# Point defects in crystals that contain molybdenum and their distance to the site's neighbours and change in volume per atom

The table below lists the distance to the site's neighbours and change in volume per atom of 17 point defects in crystals that contain molybdenum. All values were calculated with PET-OMat-S in UPET.

<table>
<tr><th>crystal</th><th>crystal structure</th><th>defect</th><th>mean distance to neighbours (Å)</th><th>change in volume (%)</th></tr>
<tr><td>MoSiC2</td><td>P6_3mc</td><td>25% Ta</td><td>2.079</td><td>1.8</td></tr>
<tr><td>Mo</td><td>bcc</td><td>3.12% Sr</td><td>2.867</td><td>2.1</td></tr>
<tr><td>TiMoN2</td><td>P3m1</td><td>Sb-doped, cell of 32 atoms</td><td>2.325</td><td>2.5</td></tr>
<tr><td>MoN</td><td>P6_3mc</td><td>Ru-doped, cell of 32 atoms</td><td>2.186</td><td>−0.3</td></tr>
<tr><td>Pt2MoSi3</td><td>Pmc2_1</td><td>As-doped, cell of 24 atoms</td><td>2.660</td><td>1.0</td></tr>
<tr><td>TiMoCS</td><td>P-6m2</td><td>12.5% P</td><td>2.494</td><td>0.0</td></tr>
<tr><td>TiMo3</td><td>Pm-3n</td><td>W-doped, cell of 32 atoms</td><td>2.930</td><td>0.1</td></tr>
<tr><td>TaMoN2</td><td>P-6</td><td>Nb-doped, cell of 36 atoms</td><td>2.184</td><td>0.5</td></tr>
<tr><td>ZrMo2</td><td>cubic Laves</td><td>Mn-doped, cell of 24 atoms</td><td>2.636</td><td>−1.3</td></tr>
<tr><td>Ti4Al3Mo</td><td>Cm</td><td>12.5% Nb, −3% biaxial strain in the (100) plane</td><td>2.936</td><td>0.6</td></tr>
<tr><td>Ca2WMoO8</td><td>C2</td><td>12.5% N</td><td>1.899</td><td>2.7</td></tr>
<tr><td>W3MoSi8</td><td>P2/m</td><td>12.5% As</td><td>2.670</td><td>2.0</td></tr>
<tr><td>MoP2</td><td>P6_3/mmc</td><td>V-doped, cell of 24 atoms</td><td>2.371</td><td>−0.9</td></tr>
<tr><td>Mo3Si</td><td>Pm-3n</td><td>As-doped, cell of 32 atoms</td><td>2.764</td><td>0.3</td></tr>
<tr><td>TaMo</td><td>Cmmm</td><td>12.5% Fe</td><td>2.769</td><td>−1.7</td></tr>
<tr><td>W3MoO12</td><td>P4</td><td>As-doped, cell of 32 atoms</td><td>2.481</td><td>6.5</td></tr>
<tr><td>HfMoN2</td><td>P-6m2</td><td>11.1% Zr</td><td>2.285</td><td>0.2</td></tr>
</table>

The change in volume per atom and the distance to the site's neighbours appear to vary independently of each other within this set.